The table lists the Young's modulus and elastic constant C44 of 9 crystals of space group P-3m1, calculated with rVV10 in the unnamed code.

```
crystal	Young's modulus (GPa)	C44 (GPa)
VCrTe4	41.93	15.8
WMoS4	92.51	14.1
GeBi2Sb2Te7	55.02	28.5
WTeSe	75.35	14.9
TaWSe4	68.73	10.0
SbTe	55.49	30.6
Ge2Sb2Se5	67.36	29.0
TaWS4	79.04	9.5
Hf3MoS8	67.71	12.2
```

The highest Young's modulus in the table belongs to WMoS4, at 92.51 GPa, and the lowest Young's modulus to VCrTe4, at 41.93 GPa. There is a tendency for the Young's modulus to be lower where the elastic constant C44 is higher. WMoS4 and TaWSe4 run against this tendency. WMoS4 has the higher elastic constant C44 of the two (14.1 GPa against 10.0 GPa), yet its Young's modulus is higher (92.51 GPa against 68.73 GPa). Averaged over the 4 crystals that contain tungsten, the Young's modulus is 78.91 GPa, against 57.50 GPa for the rest.